Calculated values of effective hole mass, formation energy and mean nearest-neighbour distance for crystals of space group C2 that contain sulfur

The table lists the effective hole mass, formation energy and mean nearest-neighbour distance of 10 crystals of space group C2 that contain sulfur, calculated with PBEsol in GPAW 26.7.0. The mean atomic masses were derived from the formulas alone.

| crystal | hole mass (mₑ) | formation energy (eV/atom) | mean atomic mass (u) | mean nearest-neighbour distance (Å) |
|---|---|---|---|---|
| GeSeS | 0.5 | −0.283 | 61.2 | 2.294 |
| ZnHgSnSe2S2 | 0.3 | −0.414 | 86.7 | 2.410 |
| Zn4Te2SeS | 0.3 | −0.532 | 78.5 | 2.444 |
| Si2SeS3 | 1.1 | −0.592 | 38.6 | 2.170 |
| GaIn3Cd2S8 | 0.4 | −0.604 | 64.0 | 2.398 |
| Al2Cu2SeS3 | 0.5 | −0.775 | 44.5 | 2.289 |
| Al2In2SeS5 | 0.8 | −0.782 | 52.3 | 2.455 |
| Li2Ga2TeS3 | 0.5 | −0.904 | 47.1 | 2.373 |
| HfTiSe2S2 | 0.9 | −0.989 | 74.7 | 2.323 |
| Li6HS2I | 1.1 | −1.034 | 23.4 | 2.205 |

In general, the effective hole mass was smaller where the mean atomic mass was higher. Against this, HfTiSe2S2 had a higher mean atomic mass than Al2Cu2SeS3 (74.7 u and 44.5 u), while its effective hole mass was larger (0.9 mₑ and 0.5 mₑ).